## Table of maximum atomic spin moments for crystals that contain oxygen

For this exercise we computed the maximum atomic spin moments of 9 crystals that contain oxygen with PBE+U, using GPAW, and collected the results in the following table. All calculations start from structures that were relaxed with PBEsol in a previous step. Only the mean atomic mass stands apart here, as it is obtained from the formula and not from the calculations.

```
crystal            mean atomic mass (u)  max. spin moment of an atom (μB)
HfV2MoO8 (C222)                   42.03                             1.759
Mg2Cd3Co3O8 (Pm)                  43.16                             2.580
Hf2NbVO8 (C222)                   52.40                             1.839
Fe4O3F5 (Cmcm)                    30.53                             4.189
CaFeSO (P6_3mc)                   36.00                             3.527
MnHO2 (P2_1/c)                    21.99                             3.877
MnHO2 (Pnma)                      21.99                             3.845
FeO (R-3m)                        35.92                             3.651
ZrCuTeO6 (P4_2nm)                 42.04                             0.823
```

The maximum atomic spin moment is largest for Fe4O3F5, at 4.189 μB, and smallest for ZrCuTeO6, at 0.823 μB. If you plot the mean atomic mass against the maximum atomic spin moment, most points follow a falling trend, so a larger maximum atomic spin moment usually means a lower mean atomic mass. You can see an exception in Mg2Cd3Co3O8 and HfV2MoO8: Mg2Cd3Co3O8 has the larger maximum atomic spin moment of the two, 2.580 μB compared with 1.759 μB, and still its mean atomic mass (43.16 u) is higher than that of HfV2MoO8 (42.03 u). Another counterexample is found in Hf2NbVO8 and ZrCuTeO6, since Hf2NbVO8 has the larger maximum atomic spin moment of the two (1.839 μB, compared with 0.823 μB for ZrCuTeO6) and yet its mean atomic mass, 52.40 u, is higher than the 42.04 u of ZrCuTeO6. For the 3 crystals in the table that contain iron, the maximum atomic spin moment averages 3.789 μB. The other crystals have a mean maximum atomic spin moment of 2.454 μB. Calculations of this kind do not show whether all of these crystals can actually be made, and some of them exist only on paper.